### Calculated distance to the site's neighbours, change in volume per atom and density of states near the Fermi level of point defects in crystals that contain silicon

The following data cover 11 point defects in crystals that contain silicon. Their distance to the site's neighbours, change in volume per atom and density of states near the Fermi level were calculated with PBEsol, using Quantum ESPRESSO.

| crystal | crystal structure | defect | mean distance to neighbours (Å) | change in volume (%) | DOS within 0.4 eV of the Fermi level (states/eV per atom) |
|---|---|---|---|---|---|
| V2SiC | R-3m | 14.3% N | 1.97 | −0.1 | 0.89 |
| Ti3Co2NiSi3 | Amm2 | 16.7% In | 2.62 | 4.5 | 0.70 |
| TiCo2NiSi2 | Pmc2_1 | 25% Al | 2.57 | 1.3 | 0.67 |
| Ni4Pt3SiGe3 | P3m1 | 11.1% Sb | 2.63 | 1.9 | 0.38 |
| NbSi2C3 | P3m1 | B-doped, cell of 24 atoms | 2.03 | 1.3 | 0.33 |
| CaSi2 | R-3m | 25% Sc | 2.81 | −4.9 | 0.27 |
| Pd2Si | P-62m | 11.1% Ga | 2.52 | 0.7 | 0.26 |
| WSiGe | I4mm | 20% Ta | 2.68 | 1.4 | 0.25 |
| BaMg4Si3 | P4/mmm | 16.7% Ge | 2.48 | 0.6 | 0.19 |
| Si3Ge4C | P3m1 | 8.33% Mn | 2.36 | −0.7 | 0.16 |
| Si2GeC2 | R3m | 25% In | 2.12 | 10.2 | 0.13 |

Within this set of crystals, the distance to the site's neighbours cannot be read off from the density of states near the Fermi level.